### Calculated volume per atom and Young's modulus of crystals that contain oxygen

Below are the volume per atom and Young's modulus of 10 crystals that contain oxygen, each obtained from an r2SCAN+rVV10 calculation in the unnamed plane-wave code.

\begin{tabular}{lrrr}
\hline
crystal & structure & volume per atom (Å³) & Young's modulus (GPa) \\
\hline
Be3CoO4 & I-42m & 7.897 & 273.81 \\
Y2O3 & Pbcn & 13.986 & 187.71 \\
MgZnSn2O6 & R3 & 11.246 & 187.68 \\
PbGeO3 & Cmcm & 12.070 & 179.87 \\
PtSO & P3m1 & 14.159 & 133.75 \\
Pt2SeSO2 & Pm & 14.632 & 128.58 \\
PtSeO & P3m1 & 15.009 & 127.79 \\
MgSn3O4 & Cm & 15.854 & 54.44 \\
PbSO4 & Pmn2\_1 & 14.491 & 44.53 \\
BaHgO2 & R-3m & 23.378 & 25.15 \\
\hline
\end{tabular}

The highest Young's modulus belongs to Be3CoO4, at 273.81 GPa. The lowest Young's modulus belongs to BaHgO2, at 25.15 GPa. Where the volume per atom is larger, the Young's modulus is usually lower. One case against the trend: for PtSeO the volume per atom is 15.009 Å³ and the Young's modulus is 127.79 GPa, for PbSO4 the volume per atom is 14.491 Å³ and the Young's modulus is 44.53 GPa. The larger volume per atom here comes with the higher Young's modulus.